The table lists products of resistivity and mean free path for 12 crystals that contain tungsten, calculated with PBE in VASP. The mean atomic mass follows directly from the formula of each crystal and is not a result of the calculations.

| crystal | structure | resistivity × mean free path (×10⁻¹⁶ Ω m²) | mean atomic mass (u) |
|---|---|---|---|
| TaW | P4/nmm | 7.2 | 182 |
| WMo2 | Fmmm | 7.2 | 125 |
| NbWMo2 | Heusler | 7.3 | 117 |
| InW | CsCl type | 7.4 | 149 |
| WMo3 | Fm-3m | 7.4 | 118 |
| W2Mo | P-3m1 | 7.6 | 155 |
| TaWMo2 | Heusler | 7.7 | 139 |
| TiTaWC3 | I4mm | 9.6 | 75 |
| TaWMo2 | P2/m | 9.8 | 139 |
| TaW3 | P2/m | 10.8 | 183 |
| In3W | Fm-3m | 10.9 | 132 |
| W2MoC3 | R32 | 26.0 | 83 |

Although TaW3 and In3W are close in product of resistivity and mean free path, at 10.8 ×10⁻¹⁶ Ω m² and 10.9 ×10⁻¹⁶ Ω m², they differ clearly in mean atomic mass, at 183 u and 132 u. The data give no consistent trend of mean atomic mass with product of resistivity and mean free path.